Using VASP 6.6.1 at the PBEsol level, we have calculated the volume per atom and density of states near the Fermi level of 9 crystals of three elements. The results are collected in the table below. The mean atomic mass listed in the table is obtained from the composition alone and not from the calculations.

```
crystal                   volume per atom (Å³)  DOS within 0.2 eV of the Fermi level (states/eV per atom)  mean atomic mass (u)
In2BiP (P3m1)                           31.220                                                        0.1                   117
YCdSn2 (Amm2)                           25.977                                                        0.6                   110
YRh2Ge2 (I4/mmm)                        17.082                                                        0.5                    88
Pd3IrSi4 (Pm)                           14.429                                                        0.2                    78
TaNbN2 (I4_1/amd)                       10.495                                                        0.4                    75
Ga2Fe3Mo3 (R-3m)                        13.006                                                        0.7                    74
ZnSn4O5 (R-3m)                          14.469                                                        0.1                    62
TiMo4N5 (R-3m)                           9.732                                                        0.6                    50
CeVO3 (cubic perovskite)                11.073                                                        1.5                    48
```

The largest volume per atom in the table belongs to In2BiP (31.220 Å³), and the smallest to TiMo4N5 (9.732 Å³). On the whole, the data show a positive tendency, with a larger volume per atom mostly found alongside a higher mean atomic mass. One exception is TaNbN2 relative to ZnSn4O5. The mean atomic mass is 75 u for TaNbN2 and 62 u for ZnSn4O5, but the volume per atom of TaNbN2, 10.495 Å³, is smaller than the 14.469 Å³ of ZnSn4O5.